### The substitution energy and maximum gap near the Fermi level of zinc-doped crystals

The table lists the substitution energy and maximum gap near the Fermi level of 9 zinc-doped crystals. The values were calculated with PBE in VASP 6.6.1.

```
crystal     crystal structure                                                              defect  substitution energy (eV)  max. gap near the Fermi level (eV)
Al3GaO6                    Cm                                          Zn-doped, cell of 40 atoms                     2.997                                 3.7
LiRhO2                  Fd-3m                                          Zn-doped, cell of 32 atoms                     2.947                                 0.3
GaSe                        –                                   Zn-doped, sheet, cell of 36 atoms                     0.835                                 1.3
Al2GaN3                P6_3mc                                          Zn-doped, cell of 48 atoms                     2.392                                 2.8
AlInCu2O4               P-3m1                                          Zn-doped, cell of 32 atoms                     3.868                                 0.6
Al3GaIn2N6               P31m                                          Zn-doped, cell of 36 atoms                     0.851                                 1.5
GaBP2                     R3m  Zn-doped, +1% biaxial strain in the (0001) plane, cell of 28 atoms                     0.553                                 0.6
GaAlSb2                   R3m                                          Zn-doped, cell of 28 atoms                     0.509                                 0.3
CdAl2O4                spinel                                          Zn-doped, cell of 56 atoms                    -1.220                                 2.8
```

Averaged over the 6 crystals that contain aluminium, the maximum gap near the Fermi level is 1.9 eV. Averaged over the others, it is 0.7 eV. In this table, the maximum gap near the Fermi level and the substitution energy show no clear relation.

Only neutral defects are considered. The pure elements serve as the source and sink of the exchanged atoms.